Using VASP at the PBE level, the density of states near the Fermi level and work function were computed for 9 films with (100) faces, and the table below reports them.

| crystal | crystal structure | film | DOS within 0.2 eV of the Fermi level (states/eV per atom) | work function (eV) |
|---|---|---|---|---|
| MgW(100) | Cmmm | 6.7 Å | 1.033 | 3.6 |
| CuAs2(100) | Pnnm | 9.5 Å | 0.382 | 4.2 |
| Al3Ga(100) | – | 13 Å, Ga at the surface | 0.417 | 4.2 |
| Pd3GeSn2(100) | – | 9 Å, Ge at the surface | 0.421 | 4.5 |
| CaAg(100) | Cmcm | 8.2 Å | 0.630 | 2.9 |
| SrHfRu2Ge2(100) | Pmn2_1 | 6.6 Å | 0.514 | 3.3 |
| ZrSnTe(100) | P4/nmm | 10.3 Å | 0.450 | 4.3 |
| WO2(100) | rutile | 10.0 Å | 0.351 | 5.9 |
| ZrGe(100) | Pnma | 14.2 Å | 0.524 | 2.8 |

Across the table, crystals with a larger work function mostly have a lower density of states near the Fermi level, although the link is not strict. The comparison between MgW(100) and ZrGe(100) departs from this pattern, since MgW(100) has the larger work function, 3.6 eV against 2.8 eV, while its density of states near the Fermi level is higher, 1.033 states/eV per atom against 0.524 states/eV per atom. Among all entries, MgW(100) shows the highest density of states near the Fermi level and WO2(100) the lowest density of states near the Fermi level, with values of 1.033 states/eV per atom and 0.351 states/eV per atom respectively.